The table lists the elastic constant C13, longitudinal speed of sound and minimum optical phonon frequency of 12 crystals of four elements, as calculated with r2SCAN in the unnamed code.

| crystal | structure | C13 (GPa) | longitudinal speed of sound (km/s) | min. optical phonon at Γ (cm⁻¹) |
|---|---|---|---|---|
| ZnCdHgTe3 | P3m1 | 27.9 | 3.2 | 22.6 |
| SrNiWAs2 | I-4m2 | 61.8 | 3.8 | 82.3 |
| MgCd3Se2S2 | P3m1 | 39.2 | 4.1 | 29.0 |
| Zn3TeSeS | P3m1 | 35.1 | 4.4 | 31.6 |
| Be2CdHgS4 | P3m1 | 46.8 | 4.7 | 32.0 |
| HfPdRuSi2 | I-4m2 | 135.2 | 5.8 | 91.6 |
| Al5RhWMo | P4/mmm | 121.8 | 6.1 | 88.4 |
| Ga2InCuO4 | P-6m2 | 78.4 | 6.2 | 53.9 |
| Ti2Mo2CN | I-4m2 | 136.5 | 6.6 | 112.3 |
| Hf2TiCN2 | P-3m1 | 149.2 | 6.9 | 116.3 |
| ZrHfTi2N4 | P4mm | 115.8 | 7.8 | 131.6 |
| Y2Sc5GaN8 | P4/mmm | 119.3 | 8.7 | −167.8 |

In general, the minimum optical phonon frequency is higher where the elastic constant C13 is higher. Not all crystals follow this pattern. For Y2Sc5GaN8, the elastic constant C13 is 119.3 GPa and thus higher than the 46.8 GPa of Be2CdHgS4, while the minimum optical phonon frequency of Y2Sc5GaN8 (−167.8 cm⁻¹) is lower than that of Be2CdHgS4 (32.0 cm⁻¹). A second departure is seen between HfPdRuSi2 and ZrHfTi2N4. The elastic constant C13 is higher for HfPdRuSi2 (135.2 GPa) than for ZrHfTi2N4 (115.8 GPa), whereas the minimum optical phonon frequency is lower for HfPdRuSi2 (91.6 cm⁻¹) than for ZrHfTi2N4 (131.6 cm⁻¹). In the phonon table, negative frequencies are used to denote imaginary modes. Their presence indicates that the structure is not stable in this form.